Calculated values of volume per atom, minimum optical phonon frequency and density of states near the Fermi level are given below for 13 crystals of three elements. All were obtained with r2SCAN in the unnamed code.

| crystal | structure | volume per atom (Å³) | min. optical phonon at Γ (cm⁻¹) | DOS within 0.2 eV of the Fermi level (states/eV per atom) |
|---|---|---|---|---|
| Ta4GeC3 | P-43m | 16.126 | 97.7 | 0.34 |
| AlCu2Au | Heusler | 13.709 | 152.8 | 0.25 |
| GaB2Sb3 | P3m1 | 21.419 | 54.0 | 0.06 |
| LiGa2Pd | Heusler | 14.242 | 143.2 | 0.21 |
| GaIn3P4 | Cmmm | 19.790 | -48.9 | 0.51 |
| TaVC2 | R3m | 12.616 | 128.5 | 0.50 |
| Nb2CuRu | P4/mmm | 15.447 | 92.4 | 0.75 |
| MnAlNi2 | Heusler | 11.975 | 194.7 | 0.67 |
| HfNbSi2 | R-3m | 17.940 | 136.7 | 0.54 |
| TaWMo2 | F-43m | 16.192 | 188.3 | 0.41 |
| GePb2C | P-4m2 | 25.004 | 46.6 | 0.27 |
| CaLiSn | P-6m2 | 25.036 | 66.6 | 0.37 |
| YGa5Co | P4/mmm | 16.933 | 87.7 | 0.25 |

No clear relation between the density of states near the Fermi level and the volume per atom is found in this table. In the table of phonon frequencies, negative values are used to denote imaginary frequencies. Where these appear, the structure is not stable in this form.